For 15 point defects in crystals that contain oxygen I ran vdW-DF calculations in SIESTA. The table gives the resulting maximum gap near the Fermi level and maximum atomic spin moment. Structural relaxation was done separately, with PBE.

```
crystal     crystal structure                                                                     defect  max. gap near the Fermi level (eV)  max. spin moment of an atom (μB)
LaYTa2O8                   P2                                                 Zr-doped, cell of 24 atoms                               3.940                             0.173
AuAsO4                   C2/c                                               Au vacancy, cell of 35 atoms                               0.940                             0.550
Na2WO4                 spinel                                                 Nb-doped, cell of 28 atoms                               4.745                             0.232
MgZnO2                   P3m1                                 Mg vacancy (site 3 of 3), cell of 35 atoms                               2.032                             0.408
ZrHfSi2O8                 I-4                                                 Ga-doped, cell of 24 atoms                               4.239                             0.105
SiO2                 P4_2/mnm  F interstitial, +1.2% biaxial strain in the (001) plane, cell of 25 atoms                               3.431                             0.509
ZnSnO3                   C2/m                                                 Al-doped, cell of 30 atoms                               1.020                             0.351
Li2MgMn3O8               R-3m                                        Li-on-Mn antisite, cell of 28 atoms                               0.244                             2.761
Si3GeO8                  C2/m                                                 Ag-doped, cell of 36 atoms                               2.590                             0.354
Ca4Al6O13               I-43m                                                  N-doped, cell of 46 atoms                               2.865                             0.914
TiWBi2O8                   C2                                                                    6.25% N                               1.067                             0.751
CaZrNb2O8                  C2                                 Nb vacancy (site 1 of 2), cell of 23 atoms                               1.973                             0.998
InFeO3                    R32                                                 Co-doped, cell of 40 atoms                               0.429                             3.805
La5YO9                   P3m1                                                 Ba-doped, cell of 45 atoms                               4.035                             0.080
CaLa2SnO6                 R-3                                                 Sb-doped, cell of 40 atoms                               2.372                             0.231
```

The maximum gap near the Fermi level ranges from 0.244 eV for the Li-on-Mn antisite in Li2MgMn3O8 to 4.745 eV for Nb-doped Na2WO4. A larger maximum atomic spin moment tends to go with a smaller maximum gap near the Fermi level, though not in every case. N-doped Ca4Al6O13 and Al-doped ZnSnO3 go against this. N-doped Ca4Al6O13 has the larger maximum atomic spin moment (0.914 μB against 0.351 μB), yet its maximum gap near the Fermi level is larger: 2.865 eV against 1.020 eV.